### Table of change in volume per atom and maximum atomic spin moment for point defects in crystals that contain aluminium

Below are change in volume per atom and maximum atomic spin moment of 17 point defects in crystals that contain aluminium. All values were calculated with r2SCAN in the unnamed code.

| crystal | crystal structure | defect | change in volume (%) | max. spin moment of an atom (μB) |
|---|---|---|---|---|
| ScAlO3 | R3c | 12.5% Pb | 6.374 | 0.14 |
| MgAlInSe4 | I-4 | Ge-doped, cell of 56 atoms | 0.368 | 0.17 |
| Al2O3 | C2/m | Zn-doped, cell of 40 atoms | 1.183 | 0.18 |
| AlGa3O6 | R3 | 16.7% Ge | 2.615 | 0.20 |
| TiAl2O5 | Cmcm | Cd-doped, cell of 48 atoms | 3.468 | 0.20 |
| YAlO3 | Pnma | Pb-doped, cell of 40 atoms | 6.354 | 0.22 |
| LaAlO3 | R-3c | 12.5% Pb | 6.574 | 0.23 |
| AlCuO2 | P6_3/mmc | Se-doped, cell of 32 atoms | 5.343 | 0.35 |
| Al2CuO4 | spinel | Si-doped, cell of 28 atoms | 0.318 | 0.57 |
| Al2Ga2GeO8 | C2/m | N-doped, cell of 26 atoms | 0.931 | 0.64 |
| Sc2AlGaO6 | Cm | 12.5% Mg | -0.295 | 0.71 |
| TiAlCu2 | Heusler | 12.5% V | -0.253 | 2.11 |
| MnAlCo2 | Heusler | Fe-doped, cell of 32 atoms | -0.037 | 2.96 |
| MnAlO3 | P-1 | N-doped, cell of 30 atoms | -0.848 | 3.22 |
| AlGaPN | Pmn2_1 | 25% Mn | -1.111 | 3.41 |
| AlIn3N4 | P-43m | Fe-doped, cell of 32 atoms | 0.750 | 3.62 |
| MnAl2O4 | spinel | Fe-doped, cell of 56 atoms | -0.252 | 3.95 |

Change in volume per atom spans from -1.111 % for AlGaPN with 25% Mn to 6.574 % for LaAlO3 with 12.5% Pb. On the whole, change in volume per atom runs against maximum atomic spin moment: the larger the maximum atomic spin moment, the smaller the change in volume per atom, with exceptions. Compare Se-doped AlCuO2 and Ge-doped MgAlInSe4. Se-doped AlCuO2 has a larger maximum atomic spin moment (0.35 μB vs 0.17 μB), but its change in volume per atom is larger: 5.343 % vs 0.368 %. Change in volume per atom averages -0.379 % over the 3 crystals that contain manganese and 2.330 % over the remaining ones.